Computed density and volume per atom for crystals that contain titanium

Here are 13 crystals that contain titanium. Their density and volume per atom were calculated with PBE in VASP 6.6.1. The mean atomic mass column is taken from the formula, not calculated. PBE usually gives volumes slightly larger than measured, and so densities slightly too low.

\begin{tabular}{lrrr}
\hline
crystal & density (g/cm³) & volume per atom (Å³) & mean atomic mass (u) \\
\hline
MgTi2O4 (Cmcm) & 4.4 & 9.97 & 26.3 \\
ZrTiH2 (Pmm2) & 5.1 & 11.55 & 35.3 \\
TiTaAl6 (P4/mmm) & 5.1 & 15.94 & 48.8 \\
BaSrTi2O6 (R-3m) & 5.5 & 12.68 & 41.7 \\
HfTi2SiO8 (C2/m) & 5.7 & 10.44 & 35.9 \\
LaTiO3 (cubic perovskite) & 6.3 & 12.38 & 47.0 \\
Ti3WSi5Ge3 (P2) & 6.5 & 14.70 & 57.1 \\
TiZn2 (P6\_3/mmc) & 6.5 & 15.18 & 59.5 \\
Ti4Ni4SiGe3 (Pm) & 6.7 & 13.84 & 56.0 \\
ZrTiInN (P-6m2) & 6.9 & 16.11 & 67.0 \\
TiWO4 (P-42\_1m) & 7.3 & 11.15 & 49.3 \\
HfTiN (P-42\_1m) & 9.5 & 14.04 & 80.1 \\
TiNi3Ru3W (Pmm2) & 11.2 & 13.15 & 88.9 \\
\hline
\end{tabular}

A higher density usually goes with a higher mean atomic mass. One exception is TiWO4. Its density is higher than that of TiZn2 (7.3 g/cm³ vs 6.5 g/cm³), but its mean atomic mass is lower (49.3 u vs 59.5 u). Although the atoms of TiZn2 are heavier, each takes up 15.18 Å³ compared with 11.15 Å³ in TiWO4. Density is mean atomic mass divided by volume per atom, so TiZn2 ends up the less dense of the two. Mean density: 8.3 g/cm³ for the 3 crystals that contain tungsten, 6.2 g/cm³ for the others.